The table lists the band gap and interlayer binding energy of 9 sheets that contain selenium, calculated with LDA in Quantum ESPRESSO.

| crystal | form | band gap (eV) | binding energy of the two layers (J/m²) |
|---|---|---|---|
| NbSe2 | turned 180°, Se over a hollow | 0.00 | 0.3545 |
| MoSe2 | parallel, Se over Se | 1.42 | 0.0850 |
| SnSe2 | parallel, Se over Sn | 0.33 | 0.1608 |
| PtSe2 | turned 180°, Se over Se | 0.89 | 0.0857 |
| MoTeSe | parallel, Se over Te | 0.75 | 0.0902 |
| ZrSeS | turned 180°, S over Zr | 0.37 | 0.1912 |
| PtTeSe | turned 180°, Te over Te | 0.00 | 0.3435 |
| WSeS | turned 180°, S over W | 1.04 | 0.2149 |
| Ga2TeSe | turned 180°, Te over a hollow | 0.85 | 0.1627 |

The band gap and the interlayer binding energy tend to move in opposite directions: a larger band gap usually goes with a lower interlayer binding energy. An exception is WSeS, whose band gap of 1.04 eV is larger than that of SnSe2 (0.33 eV), while its interlayer binding energy, 0.2149 J/m², is higher than that of SnSe2, 0.1608 J/m².